## Table of outward shift of the neighbours and defect formation energy, point defects in crystals that contain gallium

The table lists the outward shift of the neighbours and defect formation energy of 10 point defects in crystals that contain gallium. All values were calculated with PBE in VASP.

| crystal | crystal structure | defect | mean outward shift of neighbours (Å) | defect formation energy (eV) |
|---|---|---|---|---|
| AlGaInAs3 | P3m1 | As-on-In antisite, cell of 24 atoms | 0.003 | 1.33 |
| AlGaAsN | P3m1 | Ga-on-Al antisite (site 1 of 3), cell of 36 atoms | 0.733 | 0.52 |
| YSc4GaN6 | P2/m | N vacancy (site 2 of 4), cell of 23 atoms | 0.076 | 3.65 |
| Ga4SbAs3 | R3m | As vacancy (site 1 of 3), cell of 31 atoms | -0.381 | 2.33 |
| Al2GaInO6 | R3 | O vacancy (4-fold site), cell of 39 atoms | -0.053 | 4.34 |
| AlGa4InN6 | P3m1 | Ga vacancy (site 2 of 4), cell of 35 atoms | 0.252 | 6.86 |
| AlGaB4N6 | P3m1 | N vacancy (site 3 of 6), cell of 47 atoms | 0.318 | 4.86 |
| ScAlGaN3 | Imm2 | Ga-on-Al antisite, cell of 30 atoms | 0.053 | 2.26 |
| GaAlP2 | P-4m2 | P vacancy, cell of 31 atoms | -0.182 | 3.83 |
| Ga2AsP | R3m | P-on-Ga antisite (next to 1 Ga and 3 P), cell of 28 atoms | 0.033 | 1.96 |

The defect formation energy is highest for the Ga vacancy in AlGa4InN6 and lowest for the Ga-on-Al antisite in AlGaAsN. The two values are 6.86 eV and 0.52 eV. No clear trend links the defect formation energy to the outward shift of the neighbours here. The 4 crystals that contain arsenic have a mean defect formation energy of 1.54 eV. The rest average 4.30 eV. All defects are taken as neutral. Defect energies refer to exchange of atoms with the pure elements.